The table lists the density, volume per atom and formation energy of 19 crystals of four elements, calculated with PBEsol in VASP. Values of the mean atomic mass follow from the composition and were not obtained from the calculations.

| crystal | density (g/cm³) | volume per atom (Å³) | mean atomic mass (u) | formation energy (eV/atom) |
|---|---|---|---|---|
| LaAuBiSb (Pmm2) | 10.6 | 26.097 | 166.66 | -0.7398 |
| HgSnTeSe (Pmm2) | 8.0 | 27.447 | 131.47 | -0.1986 |
| Ca4ZrHf3Te12 (P-1) | 6.5 | 29.599 | 115.91 | -1.0697 |
| Pd2Pt3RuSi3 (Amm2) | 12.8 | 14.212 | 109.27 | -0.6531 |
| NbAlCoPt (Pmmm) | 11.0 | 14.103 | 93.48 | -0.4253 |
| CsZn4Sb2As (P4/mmm) | 5.8 | 25.528 | 89.11 | -0.1713 |
| NbV2WSe8 (Imm2) | 6.7 | 20.921 | 84.20 | -0.4847 |
| HfNb2CN2 (Imm2) | 10.2 | 11.010 | 67.39 | -1.2889 |
| NbIr2RuO8 (Imm2) | 9.0 | 10.870 | 58.87 | -1.4146 |
| Li2InPTe (P4/mmm) | 4.5 | 21.203 | 57.45 | -0.4828 |
| ZrHf2GeO8 (P-4m2) | 8.4 | 10.714 | 54.07 | -3.0137 |
| Al3Ga2As3P2 (Imm2) | 3.9 | 21.800 | 50.71 | -0.4225 |
| La2MnNiO6 (Fm-3m) | 7.3 | 11.118 | 48.74 | -2.5497 |
| Al4Ga2As3P3 (Pm) | 3.6 | 21.561 | 47.09 | -0.4459 |
| LaYFe2O6 (I-42m) | 6.7 | 10.779 | 43.55 | -2.4699 |
| ZrTi3S5O3 (Amm2) | 3.6 | 17.029 | 36.93 | -1.8808 |
| TiAl2GaO6 (R3) | 4.7 | 9.386 | 26.75 | -2.7225 |
| AlGaBN3 (P3m1) | 4.5 | 9.258 | 24.92 | -0.8469 |
| CaMg7O2F12 (Pm) | 3.3 | 10.897 | 21.37 | -3.3957 |

The formation energy and the volume per atom tend to increase together: crystals with a higher formation energy mostly have a larger volume per atom. One exception is NbAlCoPt. Its formation energy is higher than that of Ca4ZrHf3Te12 (-0.4253 eV/atom against -1.0697 eV/atom), but its volume per atom, 14.103 Å³, is smaller than that of Ca4ZrHf3Te12, 29.599 Å³. The volume per atom ranges from 9.258 Å³ for AlGaBN3 to 29.599 Å³ for Ca4ZrHf3Te12. Separating the 3 crystals that contain tellurium from the others gives mean volumes per atom of 26.083 Å³ and 15.330 Å³, respectively. Not all of these crystals are necessarily possible to make, and this is not shown by calculations of this kind. Some exist only on paper.